Calculated values of formation energy and effective electron mass for 9 crystals of space group Pmc2_1 follow. Method: PBEsol. Program: the unnamed code. The mean atomic mass is not calculated but follows from the formula.

```
crystal      formation energy (eV/atom)  electron mass (mₑ)  mean atomic mass (u)
SrSc2HfO6                        -3.428               1.317                  45.2
CdPbTe2                          -0.245               0.427                 143.7
AlInP2                           -0.386               0.302                  50.9
ZnCdSnO4                         -1.426               0.159                  51.5
Cs2Sn2Br5Cl                      -1.374               0.715                  93.8
HfMoO5                           -2.409               2.191                  50.6
GaAlP2                           -0.485               0.307                  39.7
Ca2ZrHfS6                        -1.821               0.485                  54.2
TiWO5                            -2.395               0.997                  44.5
```

The highest formation energy belongs to CdPbTe2 (-0.245 eV/atom), the lowest formation energy to SrSc2HfO6 (-3.428 eV/atom). As a rule, the effective electron mass is smaller where the formation energy is higher. CdPbTe2 and ZnCdSnO4 run against the tendency. CdPbTe2 has the higher formation energy, -0.245 eV/atom against -1.426 eV/atom, yet the larger effective electron mass, 0.427 mₑ against 0.159 mₑ. The 4 crystals that contain oxygen have a mean formation energy of -2.414 eV/atom, the others one of -0.862 eV/atom. Similar formation energy does not imply similar effective electron mass: HfMoO5 and TiWO5 have -2.409 eV/atom and -2.395 eV/atom but 2.191 mₑ and 0.997 mₑ.